Listed below are 8 crystals of space group R3 together with their formation energy, mean nearest-neighbour distance and effective electron mass, each obtained from an LDA calculation in CP2K.

```json
[
  {"crystal": "Al2SnPbO6", "formation energy (eV/atom)": -2.335, "mean nearest-neighbour distance (Å)": 1.95, "electron mass (mₑ)": 0.57},
  {"crystal": "ScAlGa2O6", "formation energy (eV/atom)": -2.860, "mean nearest-neighbour distance (Å)": 1.91, "electron mass (mₑ)": 0.39},
  {"crystal": "CaMgSn2O6", "formation energy (eV/atom)": -2.376, "mean nearest-neighbour distance (Å)": 2.05, "electron mass (mₑ)": 0.31},
  {"crystal": "AlGa3O6", "formation energy (eV/atom)": -2.440, "mean nearest-neighbour distance (Å)": 1.90, "electron mass (mₑ)": 0.28},
  {"crystal": "MgCdGe2O6", "formation energy (eV/atom)": -2.033, "mean nearest-neighbour distance (Å)": 1.91, "electron mass (mₑ)": 0.26},
  {"crystal": "AlGa2InO6", "formation energy (eV/atom)": -2.324, "mean nearest-neighbour distance (Å)": 1.92, "electron mass (mₑ)": 0.26},
  {"crystal": "Si13Sn", "formation energy (eV/atom)": 0.030, "mean nearest-neighbour distance (Å)": 2.34, "electron mass (mₑ)": 0.25},
  {"crystal": "AlGaIn2S6", "formation energy (eV/atom)": -0.818, "mean nearest-neighbour distance (Å)": 2.43, "electron mass (mₑ)": 0.10}
]
```

The effective electron mass and the formation energy broadly move in opposite directions: entries whose effective electron mass is larger mostly have a formation energy that is lower. One departure from the trend involves Al2SnPbO6 and AlGa3O6. The effective electron mass is 0.57 mₑ for Al2SnPbO6 and 0.28 mₑ for AlGa3O6, whereas the formation energy is -2.335 eV/atom and -2.440 eV/atom respectively, so the formation energy of Al2SnPbO6 is higher despite its larger effective electron mass.

In terms of effective electron mass, Al2SnPbO6 (0.57 mₑ) and AlGaIn2S6 (0.10 mₑ) mark the two ends of the range. Splitting the table, the 3 entries that contain tin average 0.38 mₑ in effective electron mass, compared with 0.26 mₑ for the others.